# Computed densities of crystals of space group P4/nmm

For 16 crystals of space group P4/nmm, the following table gives the densities. These values come from calculations with PBE, carried out in the unnamed code. The mean atomic mass requires no calculation of the crystal at all, since it follows from the formula.

| crystal | mean atomic mass (u) | density (g/cm³) |
|---|---|---|
| NbP | 62 | 6.25 |
| CsRe | 160 | 7.34 |
| AlAu2 | 140 | 12.88 |
| Sc2Os | 93 | 7.73 |
| Li2W | 66 | 6.88 |
| ZrC | 52 | 6.12 |
| GdIrF | 123 | 11.04 |
| CaBeRh | 51 | 4.15 |
| Ge | 73 | 5.83 |
| GaC2 | 31 | 4.66 |
| As | 75 | 6.04 |
| Te2O | 90 | 5.60 |
| P | 31 | 2.76 |
| Sn3Se2 | 103 | 5.98 |
| Mo2Cl | 76 | 6.49 |
| W2Si | 132 | 14.69 |

W2Si stands out with a density of 14.69 g/cm³, the highest in the table, while the density of P, at 2.76 g/cm³, is the lowest. A general trend links the two properties, in that a higher mean atomic mass usually comes with a higher density. Te2O and NbP run against this tendency. Te2O has the higher mean atomic mass (90 u against 62 u), while its density of 5.60 g/cm³ is lower than the 6.25 g/cm³ of NbP. One might expect the heavier atoms of Te2O to make it the denser crystal, but Te2O is in fact less dense than NbP. Each of its atoms occupies more space, 26.8 Å³ compared with 16.4 Å³, and because density is mean atomic mass over volume per atom, this larger volume outweighs the greater mass.